The table lists the density and volume per atom of 13 crystals that contain chlorine, as calculated with PBE in the unnamed plane-wave code. The mean atomic mass is not a result of the calculations, but follows directly from the formula.

| crystal | structure | density (g/cm³) | volume per atom (Å³) | mean atomic mass (u) |
|---|---|---|---|---|
| Fe3Cl | I4/mmm | 6.12 | 13.8 | 50.7 |
| ReCl | wurtzite | 11.80 | 15.6 | 110.8 |
| PdCl | CsCl type | 6.88 | 17.1 | 70.9 |
| CuCl | zinc blende | 4.12 | 19.9 | 49.5 |
| Al5Cl2 | P4/mmm | 2.29 | 21.4 | 29.4 |
| AgCl | I4/mmm | 5.40 | 22.0 | 71.7 |
| NaCl | I4_1md | 2.08 | 23.4 | 29.2 |
| Hf4Cl3 | P4/mmm | 6.98 | 27.9 | 117.2 |
| Sn3Cl5 | Pm-3m | 3.86 | 28.7 | 66.7 |
| Bi2Cl | I4/mmm | 8.23 | 30.5 | 151.1 |
| PbBiCl5 | P1 | 4.10 | 34.3 | 84.8 |
| CsGaCl2 | P-3m1 | 3.19 | 35.6 | 68.4 |
| RbCl | rock salt | 2.67 | 37.6 | 60.5 |

The density ranges from 2.08 g/cm³ for NaCl to 11.80 g/cm³ for ReCl. The mean atomic mass broadly follows the density: where the density is higher, the mean atomic mass is mostly higher too. An exception is found in Fe3Cl and PbBiCl5: although the density of Fe3Cl is higher (6.12 g/cm³ against 4.10 g/cm³), its mean atomic mass is lower than that of PbBiCl5 (50.7 u against 84.8 u). That PbBiCl5 is less dense than Fe3Cl while having heavier atoms is explained by the space they take up: the volume per atom is 34.3 Å³ for PbBiCl5 and 13.8 Å³ for Fe3Cl. A further exception is CuCl. Its density of 4.12 g/cm³ is higher than the 3.19 g/cm³ of CsGaCl2, yet its mean atomic mass, 49.5 u, is lower than that of CsGaCl2 (68.4 u). The lower density of CsGaCl2 compared with CuCl arises because its atoms occupy more room (35.6 Å³ against 19.9 Å³ per atom). This outweighs their greater mass. Since PBE generally gives slightly larger volumes than those measured, the calculated densities are slightly low.